# Band gaps of crystals that contain fluorine

This memo covers 11 crystals that contain fluorine. Their band gaps come from Hartree–Fock calculations run in the unnamed plane-wave code and are given in the table that follows. The mean atomic mass is listed for reference only. It is taken from the formula and was not calculated.

```
crystal         structure  band gap (eV)  mean atomic mass (u)
SrMgF4             Cmc2_1          18.87                  31.3
TlF                  Pbcm           9.09                 111.7
ZnF2               rutile          17.06                  34.5
KZnF3    cubic perovskite          17.19                  32.3
CaZnF4             I4_1/a          17.96                  30.2
HgF2             fluorite          12.76                  79.5
BeF2               P3_121          20.61                  15.7
PbF2             fluorite          12.78                  81.7
SrF2             fluorite          18.40                  41.9
KMgF3    cubic perovskite          19.79                  24.1
RbZnF3   cubic perovskite          17.19                  41.6
```

Of the crystals listed, BeF2 has the largest band gap (20.61 eV) and TlF has the smallest band gap (9.09 eV). The table shows an inverse tendency between band gap and mean atomic mass. A larger band gap mostly comes with a lower mean atomic mass. When SrF2 and KZnF3 are compared, the tendency is reversed: SrF2 has the larger band gap, 18.40 eV against 17.19 eV, yet its mean atomic mass is higher, 41.9 u against 32.3 u.